This table gives calculated values of the maximum atomic spin moment and maximum gap near the Fermi level for 10 germanium vacancies, obtained with PBE in VASP 6.6.1. The structures used here come from an earlier relaxation with PBEsol.

| crystal | crystal structure | defect | max. spin moment of an atom (μB) | max. gap near the Fermi level (eV) |
|---|---|---|---|---|
| Ge2SiN4 | P2_1/m | Ge vacancy (site 2 of 2), cell of 27 atoms | 0.61 | 2.1 |
| Ge3N4 | P6_3/m | Ge vacancy, cell of 27 atoms | 0.72 | 1.2 |
| ScNbGe2O8 | I-4 | Ge vacancy (site 1 of 2), cell of 23 atoms | 0.57 | 2.6 |
| Si2GeN4 | Pm | Ge vacancy (site 2 of 2), cell of 27 atoms | 0.71 | 2.8 |
| Mg2SiGeO6 | R3 | Ge vacancy, cell of 39 atoms | 0.47 | 3.9 |
| Si3Ge3N8 | Pm | Ge vacancy (site 1 of 3), cell of 27 atoms | 0.68 | 2.4 |
| GeSnO4 | Cmmm | Ge vacancy, cell of 23 atoms | 0.47 | 1.5 |
| Ge3SnO8 | Immm | Ge vacancy (site 2 of 2), cell of 35 atoms | 0.47 | 1.4 |
| GeO2 | P3_121 | Ge vacancy, cell of 26 atoms | 0.83 | 1.7 |
| MgGa2GeN4 | I-4 | Ge vacancy, cell of 39 atoms | 0.54 | 1.2 |

Here the maximum gap near the Fermi level and the maximum atomic spin moment do not vary together in any recognizable way.